For 8 crystals of space group P6_3/mmc that contain rhenium we calculated the formation energy, density and mean nearest-neighbour distance with r2SCAN, using the unnamed plane-wave code, and the results are collected in the following table. The mean atomic mass simply follows from each formula and does not come from the calculations.

```
crystal  formation energy (eV/atom)  mean atomic mass (u)  density (g/cm³)  mean nearest-neighbour distance (Å)
Al2Re                         0.234                 80.06              8.1                                2.537
Ga2Re                         0.309                108.55             11.3                                2.493
ReC2                          1.376                 70.08             12.0                                2.104
ReB2                         -0.459                 69.28             12.7                                1.957
Fe3Re                         0.393                 88.44             13.3                                2.471
TiRe2                        -0.255                140.10             14.4                                2.673
ZrRe2                        -0.415                154.55             14.8                                2.750
Re2C                         -0.124                128.14             18.5                                2.156
```

ZrRe2 has the largest mean nearest-neighbour distance here, 2.750 Å, while ReB2 has the smallest mean nearest-neighbour distance, 1.957 Å. As a rule of thumb for this table, the mean atomic mass is higher in crystals whose mean nearest-neighbour distance is larger. The tendency does not hold everywhere. Compare Al2Re and Re2C: the mean nearest-neighbour distance is 2.537 Å for Al2Re and 2.156 Å for Re2C, while the mean atomic mass is 80.06 u for Al2Re and 128.14 u for Re2C, so the mean atomic mass of Al2Re is lower.